The minimum direct gaps of 9 crystals that contain oxygen appear in the table that follows. They come from calculations with HSE06@PBE, carried out in GPAW. It should be borne in mind that the atomic positions and cell shapes come from a prior relaxation with LDA. Unlike the other columns, the mean atomic mass needs no calculation beyond the formula itself.

```
crystal    structure  mean atomic mass (u)  minimum direct gap (eV)
Mg4ZnCdO6       P2/m                 30.92                     4.46
SiO2              Cc                 20.03                     7.56
SiS2O6        P2_1/c                 20.91                     7.03
AlInO3           R32                 37.96                     4.73
Hf4SO7            P1                 71.50                     4.93
Li2TaNbO6        R-3                 38.37                     5.01
YBiTeO2         I4mm                 91.50                     2.36
SiSe2O6       P2_1/c                 31.34                     6.05
TaAlGe2O6      Fm-3m                 44.92                     3.19
```

Crystals with a larger minimum direct gap tend, on the whole, to have a lower mean atomic mass. Compare Li2TaNbO6 with Mg4ZnCdO6: Li2TaNbO6 has the larger minimum direct gap, 5.01 eV as against 4.46 eV, and yet its mean atomic mass (38.37 u) is higher than that of Mg4ZnCdO6 (30.92 u). The minimum direct gap hardly distinguishes Hf4SO7 (4.93 eV) from Li2TaNbO6 (5.01 eV), yet their mean atomic masses differ markedly, at 71.50 u and 38.37 u. Of all the crystals listed, SiO2 has the largest minimum direct gap (7.56 eV) and YBiTeO2 the smallest (2.36 eV).